Using VASP with PBEsol, we computed the outward shift of the neighbours and defect formation energy of 8 point defects in crystals that contain carbon. The table gives the values.

\begin{tabular}{lrrrr}
\hline
crystal & crystal structure & defect & mean outward shift of neighbours (Å) & defect formation energy (eV) \\
\hline
Hf4CN3 & Pm-3m & N-on-C antisite, cell of 32 atoms & 0.019 & -1.6 \\
ZrTaC2 & R-3m & Zr-on-Ta antisite, cell of 28 atoms & 0.048 & -0.4 \\
TaNbC2 & P-6m2 & Ta-on-Nb antisite, cell of 36 atoms & -0.007 & -0.1 \\
HfTi2CN2 & Imm2 & N vacancy (site 2 of 2), cell of 29 atoms & 0.076 & 2.9 \\
MoSi2C3 & P3m1 & Mo vacancy (site 1 of 2), cell of 47 atoms & 0.127 & 3.2 \\
TaWMo2C4 & P3m1 & Ta vacancy, cell of 31 atoms & 0.083 & 4.7 \\
Ti5CN4 & C2/m & Ti vacancy (next to 2 C and 4 N), cell of 29 atoms & 0.066 & 4.8 \\
ZrSiC2 & P3m1 & Zr vacancy (site 1 of 3), cell of 35 atoms & -0.154 & 7.1 \\
\hline
\end{tabular}

The defect formation energy did not follow the outward shift of the neighbours in any clear way here. The outward shift of the neighbours ranged from -0.154 Å for the Zr vacancy in ZrSiC2 to 0.127 Å for the Mo vacancy in MoSi2C3.

The energies listed are for neutral defects, taking the pure elements as the source and sink of atoms.